Screening results: density, band gap and lattice parameter a for crystals of space group R-3c that contain carbon

Here are 9 crystals of space group R-3c that contain carbon with their density, band gap and lattice parameter a. Every value was computed with PBE, and the runs were done in VASP 6.6.1.

```
crystal   density (g/cm³)  band gap (eV)  a (Å)
Ni3C                  7.9           0.00   4.60
FeCO3                 3.9           0.00   4.73
NiCO3                 4.3           0.97   4.64
MnCO3                 3.6           2.41   4.81
CdCO3                 4.7           2.61   5.01
ZnCO3                 4.2           3.56   4.72
BaMgC2O6              3.7           4.50   5.06
MgCO3                 2.9           4.97   4.69
CaCO3                 2.6           5.02   5.05
```

Sorting the table by density shows that the band gap mostly goes the other way, so a higher density tends to go with a smaller band gap. Compare CdCO3 with FeCO3: the density is higher for CdCO3 (4.7 g/cm³ against 3.9 g/cm³), while the band gap is larger (2.61 eV against 0.00 eV).